# Calculated values of Debye temperature, lattice parameter c and volume per atom for crystals with the wurtzite structure

The table below lists the Debye temperature, lattice parameter c and volume per atom of 13 crystals with the wurtzite structure, as they were calculated with PET-MAD-S 1.6 in UPET 0.3.1.

| crystal | elastic Debye temperature (K) | c (Å) | volume per atom (Å³) |
|---|---|---|---|
| BN | 1871.1 | 4.209 | 5.890 |
| AlN | 939.5 | 4.983 | 10.407 |
| GaN | 622.2 | 5.186 | 11.371 |
| CuO | 231.9 | 5.305 | 11.187 |
| InN | 376.5 | 5.710 | 15.545 |
| TaN | 379.7 | 6.078 | 12.854 |
| AlP | 548.3 | 6.355 | 20.595 |
| MgS | 365.3 | 6.469 | 22.715 |
| BeTe | 314.3 | 6.583 | 22.736 |
| SiSn | 284.9 | 7.000 | 27.395 |
| InAs | 239.6 | 7.086 | 28.414 |
| HgSe | 144.1 | 7.204 | 29.808 |
| MgTe | 195.7 | 7.469 | 33.817 |

The Debye temperature and the lattice parameter c largely ran against each other: a higher Debye temperature usually came with a smaller lattice parameter c. One exception was MgS: its Debye temperature was higher than that of CuO (365.3 K against 231.9 K), yet its lattice parameter c, 6.469 Å, was larger than the 5.305 Å of CuO.